### Table of change in volume per atom, density of states near the Fermi level, maximum atomic spin moment and distance to the site's neighbours for point defects in crystals that contain nickel

The 8 point defects in crystals that contain nickel below are listed with their change in volume per atom, density of states near the Fermi level, maximum atomic spin moment and distance to the site's neighbours, computed by PBE in VASP.

```
crystal	crystal structure	defect	change in volume (%)	DOS within 0.4 eV of the Fermi level (states/eV per atom)	max. spin moment of an atom (μB)	mean distance to neighbours (Å)
Ni4CuAgSn2	R-3m	6.25% Co, +1.6% biaxial strain in the (0001) plane	-0.034	0.6	0.6	2.81
Ni3Pd	Cu3Au type	4.17% Au	1.832	1.5	0.7	2.66
NiMoSi	half-Heusler	Pd-doped, cell of 24 atoms	1.713	0.9	0.0	2.65
Al2Ni3Pt3	Pmmm	25% Fe, +2.4% biaxial strain in the (001) plane	-0.110	0.7	3.1	2.63
FeNi4Ru3	R-3m	6.25% Co	0.069	1.4	2.6	2.58
Ni7Pt	Fm-3m	Cu-doped, cell of 32 atoms	0.227	1.5	0.8	2.56
MnNiGe	P6_3/mmc	25% Al, −2% biaxial strain in the (0001) plane	-0.004	0.7	2.9	2.31
NaNiO2	C2/m	25% N	-2.163	0.3	0.7	1.93
```

A larger change in volume per atom mostly goes with a higher density of states near the Fermi level in these crystals. An exception is Ni4CuAgSn2 with 6.25% Co: its change in volume per atom is larger than that of Al2Ni3Pt3 with 25% Fe (-0.034 % against -0.110 %), yet its density of states near the Fermi level is lower (0.6 states/eV per atom against 0.7 states/eV per atom).